**Calculated net spin moment per atom and volume per atom for crystals of space group P4/mmm that contain boron**

This entry gives net spin moment per atom and volume per atom for 14 crystals of space group P4/mmm that contain boron. The values come from PBE calculations in VASP. The mean atomic mass is not a calculated result. It follows from the formula.

| crystal | net moment per atom (μB) | mean atomic mass (u) | volume per atom (Å³) |
|---|---|---|---|
| CoNiB2 | 0.174 | 34.81 | 7.8 |
| Mn4Al3B2 | 0.531 | 35.81 | 10.7 |
| Al3Co4B2 | 0.192 | 37.59 | 10.2 |
| Cr2Al3Ru2B2 | 0.000 | 45.41 | 11.7 |
| AlGa2Ni4B2 | 0.000 | 46.98 | 10.8 |
| Mn6Zn2BN | 1.399 | 48.52 | 11.8 |
| Zn2Co6BN | 0.290 | 50.92 | 10.6 |
| Sc5Ni15B | 0.045 | 53.14 | 12.5 |
| Ti5Ni15B | 0.026 | 53.84 | 11.6 |
| Y5Ni15B4 | 0.000 | 57.01 | 13.0 |
| FeCo2SnB | 0.281 | 60.65 | 11.7 |
| AlFe2Ru4B2 | 0.000 | 62.73 | 11.6 |
| Cd3Ni2Ru2B2 | 0.000 | 75.38 | 13.3 |
| Y5Mn4Rh11B4 | 0.459 | 76.65 | 15.0 |

The mean net spin moment per atom is 0.796 μB over the 3 crystals that contain manganese. Over the others it is 0.092 μB. Sorting by mean atomic mass does not put the net spin moment per atom in any clear order.